Below are PBEsol results for 11 ruthenium-doped crystals. The calculations were run in VASP 6.6.1 and give the distance to the site's neighbours and change in volume per atom of each crystal.

```
crystal     crystal structure                                                                 defect  mean distance to neighbours (Å)  change in volume (%)
Pd                        fcc                                             Ru-doped, cell of 27 atoms                             2.71                -0.309
NaRhO2                   R-3m  Ru-doped, +0.75% biaxial strain in the (0001) plane, cell of 28 atoms                             2.06                 0.028
TaNbO5                 Pmc2_1                                             Ru-doped, cell of 28 atoms                             1.88                -3.017
Cu2ZnSnSe4                I-4                                             Ru-doped, cell of 32 atoms                             2.37                -2.438
Cu                        fcc                                             Ru-doped, cell of 27 atoms                             2.55                 1.111
FeSi                    P2_13                                             Ru-doped, cell of 32 atoms                             2.57                 1.442
Al4CoNi3                 R-3m                                             Ru-doped, cell of 32 atoms                             2.52                 1.134
In2AsP                    R3m                                             Ru-doped, cell of 28 atoms                             2.32                -1.795
LiNbF6                    R-3                                             Ru-doped, cell of 32 atoms                             1.87                -6.038
CoNi3Si8                Pm-3m                                             Ru-doped, cell of 48 atoms                             2.39                 0.894
CoSb3                    Im-3                                             Ru-doped, cell of 32 atoms                             2.57                 1.321
```

The distance to the site's neighbours of Ru-doped Pd is the largest in this set, at 2.71 Å. At the other end, Ru-doped LiNbF6 has a distance to the site's neighbours of 1.87 Å. The distance to the site's neighbours generally increases with the change in volume per atom. This holds for most, though not necessarily all, of the crystals. An example against the trend is Ru-doped Al4CoNi3. Its change in volume per atom of 1.134 % exceeds the -0.309 % of Ru-doped Pd. Its distance to the site's neighbours of 2.52 Å is nonetheless smaller than that of Ru-doped Pd, which is 2.71 Å. The tendency also fails for Ru-doped NaRhO2 compared with Ru-doped Cu2ZnSnSe4. The change in volume per atom is 0.028 % for Ru-doped NaRhO2 and -2.438 % for Ru-doped Cu2ZnSnSe4, so Ru-doped NaRhO2 has the larger change in volume per atom. The distance to the site's neighbours is 2.06 Å for Ru-doped NaRhO2 and 2.37 Å for Ru-doped Cu2ZnSnSe4, so that of Ru-doped NaRhO2 is smaller.